# Computed density of states near the Fermi level and lattice parameter a of selected crystals of the Cu3Au type

The density of states near the Fermi level and lattice parameter a of 10 crystals of the Cu3Au type were calculated with WC, using Quantum ESPRESSO 7.5, and are collected in the table. Mean atomic masses were determined from the formulas and are not computed results.

| crystal | DOS within 0.2 eV of the Fermi level (states/eV per atom) | mean atomic mass (u) | a (Å) |
|---|---|---|---|
| Li3Au | 0.3 | 54.45 | 3.94 |
| Ag3Au | 0.3 | 130.15 | 4.07 |
| AlPd3 | 0.8 | 86.56 | 3.86 |
| TaIr3 | 0.4 | 189.40 | 3.89 |
| Cu3Au | 0.3 | 96.90 | 3.71 |
| LuIn3 | 0.4 | 129.86 | 4.53 |
| YTl3 | 0.5 | 175.51 | 4.68 |
| Ti3Au | 1.6 | 85.14 | 4.02 |
| LaIn3 | 0.5 | 120.84 | 4.71 |
| ScAl3 | 0.3 | 31.48 | 4.07 |

The lattice parameter a of LaIn3, 4.71 Å, is the largest lattice parameter a in the set. At the other end lies Cu3Au, with 3.71 Å. The lattice parameter a shows no systematic dependence on the mean atomic mass among these crystals. Separating the 4 crystals that contain gold from the others gives mean lattice parameter a values of 3.94 Å and 4.29 Å, respectively.